Calculated values of bulk modulus, minimum optical phonon frequency and shear modulus for 14 crystals of space group Pm follow. All runs used SevenNet-0 in SevenNet.

| crystal | bulk modulus (GPa) | min. optical phonon at Γ (cm⁻¹) | shear modulus (GPa) |
|---|---|---|---|
| Pt3IrSi3Ge | 152.9 | 14.7 | 26.7 |
| CuAg11Sn4 | 74.3 | 27.5 | 11.0 |
| Zn3AlAg3Sn | 65.8 | 35.7 | 11.0 |
| In8Sb3As2P3 | 40.6 | 37.8 | 13.7 |
| Ga2In2SbP3 | 50.5 | 41.0 | 20.4 |
| Co3PtSiGe | 184.1 | 44.8 | 34.2 |
| Mg3Cd5O8 | 98.2 | 51.5 | 26.3 |
| Mg3Zn2CdO6 | 113.1 | 69.1 | 38.5 |
| Ni3PdSiGe3 | 138.9 | 70.3 | 29.8 |
| Co3PdSiGe | 174.9 | 73.5 | 44.4 |
| CoPdSiGe | 163.6 | 88.3 | 44.4 |
| Zr3NiSi4 | 140.5 | 88.8 | 53.2 |
| Co3PdSi2Ge2 | 159.1 | 93.5 | 45.5 |
| Sc3InO6 | 151.0 | 97.3 | 45.0 |

The minimum optical phonon frequency ranges from 14.7 cm⁻¹ for Pt3IrSi3Ge to 97.3 cm⁻¹ for Sc3InO6. Shear modulus and minimum optical phonon frequency mostly rise together here. Pt3IrSi3Ge runs against this: its shear modulus is higher than that of In8Sb3As2P3 (26.7 GPa against 13.7 GPa), but its minimum optical phonon frequency is lower (14.7 cm⁻¹ against 37.8 cm⁻¹). Another pair runs against the tendency: Zr3NiSi4 has the higher shear modulus (53.2 GPa, against 45.0 GPa for Sc3InO6) but the lower minimum optical phonon frequency (88.8 cm⁻¹, against 97.3 cm⁻¹).